# Calculated band gaps for crystals with the antifluorite structure

The table lists 8 crystals with the antifluorite structure with their band gaps, calculated with WC in FLEUR. All structures were taken after a relaxation with PBEsol. Unlike the other columns, the mean atomic mass comes directly from the formula, not from the calculations.

```
crystal	mean atomic mass (u)	band gap (eV)
Ag2S	82.6	0.00
In2Bi	146.2	0.00
Li2O	10.0	4.90
K2Se	52.4	2.15
Al2Au	83.6	0.00
Na2S	26.0	2.45
Mg2Pb	85.3	0.00
K2Te	68.6	2.20
```

Crystals with a larger band gap mostly have a lower mean atomic mass. K2Te and K2Se go against this tendency: K2Te has the larger band gap (2.20 eV against 2.15 eV), yet its mean atomic mass, 68.6 u, is higher than that of K2Se, 52.4 u. A band gap from WC is typically smaller than the measured one.